## A table of ionisation energy and band gap for films that contain aluminium

The table below lists the ionisation energy and band gap of 7 films that contain aluminium, all calculated with LDA in CP2K. We start from structures that had already been relaxed with PBE.

| crystal | crystal structure | film | ionisation energy (eV) | band gap (eV) |
|---|---|---|---|---|
| GaAlN2(100) | Pmn2_1 | 9.5 Å | 6.16 | 2.30 |
| LaAlO3(100) | I4/mcm | 5.4 Å | 5.99 | 3.57 |
| AlGaPN(11-20) | P3m1 | 3.5 Å | 5.68 | 2.31 |
| Al4GaSb2As3(11-20) | R3m | 4.2 Å | 5.47 | 1.65 |
| AlGaInN3(11-20) | P3m1 | 4.9 Å | 5.39 | 0.61 |
| AlTlAsP(010) | Pm | 6.2 Å | 5.29 | 0.60 |
| Al2GaIn2As5(11-20) | R3m | 8.4 Å | 5.20 | 1.12 |

The band gap and the ionisation energy tend to rise together: where the band gap is larger, the ionisation energy is usually higher too. A case that runs against it is LaAlO3(100), whose band gap of 3.57 eV exceeds the 2.30 eV of GaAlN2(100), while its ionisation energy of 5.99 eV is lower than the value for GaAlN2(100), 6.16 eV. Of all the crystals in the table, GaAlN2(100) has the highest ionisation energy, 6.16 eV, and Al2GaIn2As5(11-20) the lowest, 5.20 eV.